Calculated ionisation energy and minimum direct gap for films that contain aluminium

This entry holds the ionisation energy and minimum direct gap of 14 films that contain aluminium, as calculated with PBEsol+D3(BJ) in GPAW. The crystal structures had been relaxed with PBEsol before these calculations.

```
crystal          crystal structure                     film  ionisation energy (eV)  minimum direct gap (eV)
Mg4AlSb(11-20)                R-3m                    4.7 Å                     3.8                      0.6
AlGaSbP(11-20)                P3m1                   16.4 Å                     4.6                      0.4
Al7Sb2As5(110)                   –  14 Å, Sb at the surface                     4.7                      0.9
AlGa2SbAs2(010)               Imm2                    8.3 Å                     4.8                      0.9
AlGaSbAs(11-20)                R3m                   10.5 Å                     4.9                      0.6
AlIn2SbP2(100)                Imm2                    4.2 Å                     5.0                      1.5
Al2In2BAs5(010)                 Cm                    7.9 Å                     5.2                      0.8
Al3InAs4(010)                   Cm                   10.2 Å                     5.3                      1.1
AlGaPN(11-20)                 P3m1                    7.0 Å                     5.4                      1.1
Al7As5P2(110)                    –   14 Å, P at the surface                     5.4                      1.3
AlGa2P3(100)                 I-4m2                    7.7 Å                     5.5                      1.8
AlN(110)               zinc blende                    7.7 Å                     5.5                      2.6
AlAgS2(110)                  I-42d                    4.0 Å                     6.3                      3.0
AlGaO3(11-20)                  R3c                    9.8 Å                     7.1                      2.3
```

There is a tendency for ionisation energy and minimum direct gap to go up together, with some exceptions. For AlGaPN(11-20) and AlIn2SbP2(100) the order is different: AlGaPN(11-20) has the higher ionisation energy (5.4 eV versus 5.0 eV), while its minimum direct gap (1.1 eV) is smaller than that of AlIn2SbP2(100) (1.5 eV). The 6 crystals that contain antimony have a mean minimum direct gap of 0.8 eV, the others one of 1.8 eV. With ionisation energies of 5.4 eV and 5.5 eV, Al7As5P2(110) and AlN(110) are close in ionisation energy, yet the minimum direct gap is 1.3 eV for Al7As5P2(110) and 2.6 eV for AlN(110). The largest minimum direct gap in the table belongs to AlAgS2(110) (3.0 eV), the smallest to AlGaSbP(11-20) (0.4 eV).